Survey of density and lattice parameter a in crystals with the fcc structure

The table lists the density and lattice parameter a of 8 crystals with the fcc structure, calculated with CHGNet 0.3.0 in the chgnet package.

```
crystal	density (g/cm³)	a (Å)
Li	0.56	4.3532
Mo	9.86	4.0136
Cr	7.20	3.6340
Nb	8.15	4.2306
Sr	2.65	6.0310
W	18.48	4.0426
Sc	3.03	4.6200
Sn	7.01	4.8271
```

The lattice parameter a ranges from 3.6340 Å for Cr to 6.0310 Å for Sr. Crystals with a larger lattice parameter a tend to have a lower density.

Compare W and Cr. The lattice parameter a is larger for W (4.0426 Å) than for Cr (3.6340 Å), while the density is higher for W (18.48 g/cm³) than for Cr (7.20 g/cm³). The lattice parameter a hardly separates Mo (4.0136 Å) from W (4.0426 Å). Their densities, 9.86 g/cm³ and 18.48 g/cm³, differ distinctly.